The table below lists the shear modulus and transverse speed of sound of 8 crystals of two elements, all calculated with PET-OMat-S in UPET.

| crystal | structure | shear modulus (GPa) | transverse speed of sound (km/s) |
|---|---|---|---|
| Cu3Se2 | P4mm | 18.29 | 1.64 |
| AlRh | R-3m | 73.94 | 3.12 |
| TiNb | Cmmm | 24.95 | 1.94 |
| BePd | CsCl type | 61.07 | 2.68 |
| NbW6 | C2/m | 122.12 | 2.66 |
| Co2Rh | CdI2 type | 104.62 | 3.23 |
| Pd3Sn | Cu3Au type | 56.24 | 2.26 |
| Fe7Ni | Cmmm | 62.67 | 2.77 |

Next, compare transverse speed of sound and shear modulus. In this table, a higher transverse speed of sound usually goes along with a higher shear modulus. Exceptions do occur, such as AlRh compared with NbW6. With 3.12 km/s against 2.66 km/s, AlRh has the higher transverse speed of sound, but its shear modulus (73.94 GPa) is lower than that of NbW6 (122.12 GPa). Compare BePd and NbW6: their transverse speed of sound is nearly the same (2.68 km/s and 2.66 km/s), but their shear modulus differs clearly (61.07 GPa and 122.12 GPa).